## Results for crystals that contain oxygen: shear modulus, formation energy, density and band gap

The following table gives the shear modulus, formation energy, density and band gap for 15 crystals that contain oxygen. The values are results of PBEsol calculations run in the unnamed code.

```
crystal          structure  shear modulus (GPa)  formation energy (eV/atom)  density (g/cm³)  band gap (eV)
GaPO4               C222_1                23.67                      -2.174            3.195            4.6
Ge2N2O              Cmc2_1                59.88                      -0.620            4.535            2.8
Li2CdGeO4           Pmn2_1                34.95                      -1.808            4.688            2.5
CdSO4               Pmn2_1                26.42                      -1.443            4.703            3.3
Mn2AlAgO4            I-42m                14.75                      -1.524            5.060            0.0
Sr2MnSnO6            P-3m1                28.79                      -2.179            5.329            1.3
Zn3CdO4               Amm2                26.98                      -1.302            5.796            0.3
GaCuO2              Pna2_1                33.23                      -1.206            5.884            0.2
MgZn3O4             P4/mmm                81.03                      -1.713            6.135            1.3
SiGeSn2O8             Immm               114.11                      -1.911            6.235            1.4
Sr2HfTiO6             Amm2                74.12                      -3.305            6.360            2.8
GeSn3O8               P2/m                94.98                      -1.709            6.714            0.9
Ba2Sr3Ta2Nb2O15       P3m1                35.84                      -3.065            6.777            3.1
Ce3ZrO8              Pm-3m                84.28                      -3.465            7.068            2.0
Nb5SbO6             I4/mmm               104.35                      -1.814            7.266            0.0
```

Of all crystals listed, SiGeSn2O8 shows the highest shear modulus (114.11 GPa). At the other end of the range stands Mn2AlAgO4, with 14.75 GPa. Ordering the crystals by density shows that the shear modulus mostly follows. Those with a higher density usually have a higher shear modulus. The trend does not hold for all pairs. The density of Zn3CdO4 is higher than that of Ge2N2O (5.796 g/cm³ against 4.535 g/cm³), but its shear modulus is lower (26.98 GPa against 59.88 GPa). Averaged over the 3 crystals that contain cadmium, the shear modulus is 29.45 GPa. The average for the other crystals is 62.42 GPa. Band gaps calculated with PBEsol are usually smaller than measured ones.